# Calculated longitudinal speed of sound, elastic constant C11, Debye temperature and density of crystals of three elements

What follows is a table of 10 crystals of three elements together with their longitudinal speed of sound, elastic constant C11, Debye temperature and density, each value calculated with PBE in VASP 6.6.1.

```
crystal      structure  longitudinal speed of sound (km/s)  C11 (GPa)  elastic Debye temperature (K)  density (g/cm³)
LiSc2Ga2        P4/mbm                                5.17      88.46                         361.87              4.0
YAlO3             P3m1                                5.52     254.15                         445.45              4.3
YAsO4         I4_1/amd                                6.47     212.29                         474.81              4.7
Zn4BeSe5         I-4m2                                4.52     107.53                         292.33              5.0
MgZnSe2         P4/mmm                                4.72     113.27                         324.96              5.1
Al2CdTe4        spinel                                3.65      58.27                         199.43              5.3
CoPdSi    half-Heusler                                5.72     295.52                         384.96              7.7
LiIn2Rh        Heusler                                4.15     112.16                         275.61              8.1
Hf3SnO8          P-43m                                5.34     298.76                         308.51              9.6
HfWC              P3m1                                5.19     418.67                         390.29             14.6
```

Across the table, crystals with a higher elastic constant C11 mostly have a higher longitudinal speed of sound as well, although the link is not strict. Not every pair fits the tendency. The elastic constant C11 of HfWC (418.67 GPa) is higher than that of YAsO4 (212.29 GPa), but the longitudinal speed of sound of HfWC, 5.19 km/s, is lower than the 6.47 km/s found for YAsO4. Likewise, LiIn2Rh has a higher elastic constant C11 than LiSc2Ga2 (112.16 GPa against 88.46 GPa), and still the longitudinal speed of sound of LiIn2Rh is lower, with 4.15 km/s compared with 5.17 km/s. Looking at the elastic constant C11 column, HfWC stands at the top with 418.67 GPa, whereas Al2CdTe4, at 58.27 GPa, has the lowest elastic constant C11 of the table.

As is usual for PBE, the volumes are slightly larger than measured ones, and the densities accordingly slightly too low.